# Values of mean nearest-neighbour distance and density in crystals of four elements

What follows is a table of mean nearest-neighbour distance and density for 14 crystals of four elements, computed with PET-OMAD-S in UPET. Unlike the other columns, the mean atomic mass is simply worked out from the formula and is not a computed result.

| crystal | structure | mean atomic mass (u) | mean nearest-neighbour distance (Å) | density (g/cm³) |
|---|---|---|---|---|
| ScAuTeS | Pmm2 | 100.4 | 2.54 | 7.57 |
| Zn7CdTe2S6 | P3m1 | 63.6 | 2.37 | 4.81 |
| KLaSn2O6 | P4/mmm | 51.1 | 2.19 | 6.29 |
| Zr2Hf2CN3 | I4/mmm | 74.2 | 2.26 | 10.45 |
| Sr2NbAlO6 | P4/mmm | 39.1 | 2.07 | 5.45 |
| ZrTiMo4N6 | P-3m1 | 50.6 | 2.15 | 8.35 |
| AlInAsP | R3m | 61.9 | 2.47 | 4.27 |
| TiSi2GeO8 | P-1 | 25.4 | 1.79 | 4.78 |
| Sr2TiPbO6 | P4/mmm | 52.6 | 2.15 | 6.51 |
| Ba2HfTiO6 | Pmm2 | 59.7 | 2.13 | 7.30 |
| GeSnPb3C3 | P3m1 | 106.1 | 2.30 | 8.56 |
| Al3CuPtRu | Pmmm | 73.4 | 2.47 | 7.69 |
| ZrTiTaSi6 | P2 | 54.3 | 2.57 | 6.10 |
| Na2LiAlH6 | Fm-3m | 8.6 | 1.93 | 1.47 |

- Of the crystals in the table, ZrTiTaSi6 has the largest mean nearest-neighbour distance (2.57 Å) and TiSi2GeO8 the smallest mean nearest-neighbour distance (1.79 Å).
- The mean nearest-neighbour distance and the mean atomic mass mostly move together in this table, with a larger mean nearest-neighbour distance usually meaning a higher mean atomic mass.
- An example that does not fit is ZrTiTaSi6, whose mean nearest-neighbour distance of 2.57 Å is larger than the 2.26 Å of Zr2Hf2CN3, while its mean atomic mass, at 54.3 u, is lower than the 74.2 u of Zr2Hf2CN3.